# Effective electron mass, transverse speed of sound, effective hole mass and longitudinal speed of sound for crystals of space group Pm

Calculated values of effective electron mass, transverse speed of sound, effective hole mass and longitudinal speed of sound for 7 crystals of space group Pm follow. Method: r2SCAN. Program: VASP 6.6.1.

<table>
<tr><th>crystal</th><th>electron mass (mₑ)</th><th>transverse speed of sound (km/s)</th><th>hole mass (mₑ)</th><th>longitudinal speed of sound (km/s)</th></tr>
<tr><td>Al3GaSb3As</td><td>0.19</td><td>2.80</td><td>0.21</td><td>4.9</td></tr>
<tr><td>Al3GaSbAs3</td><td>0.12</td><td>3.10</td><td>0.25</td><td>5.4</td></tr>
<tr><td>AlIn3N4</td><td>0.11</td><td>3.32</td><td>0.28</td><td>6.3</td></tr>
<tr><td>Al3GaSbAs2P</td><td>0.14</td><td>3.31</td><td>0.29</td><td>5.7</td></tr>
<tr><td>Cd4TeSeS2</td><td>0.12</td><td>1.74</td><td>0.29</td><td>3.7</td></tr>
<tr><td>Y3AlN4</td><td>0.36</td><td>3.03</td><td>0.83</td><td>6.3</td></tr>
<tr><td>Ag6AsPSe8</td><td>0.17</td><td>1.43</td><td>1.05</td><td>3.1</td></tr>
</table>

In most cases, the longitudinal speed of sound is higher where the transverse speed of sound is higher. Compare Al3GaSbAs2P and Y3AlN4: transverse speed of sound 3.31 km/s against 3.03 km/s, longitudinal speed of sound 5.7 km/s against 6.3 km/s. Despite the higher transverse speed of sound, Al3GaSbAs2P has the lower longitudinal speed of sound.

Not all crystals here are known to be makeable. Some exist only as calculated structures.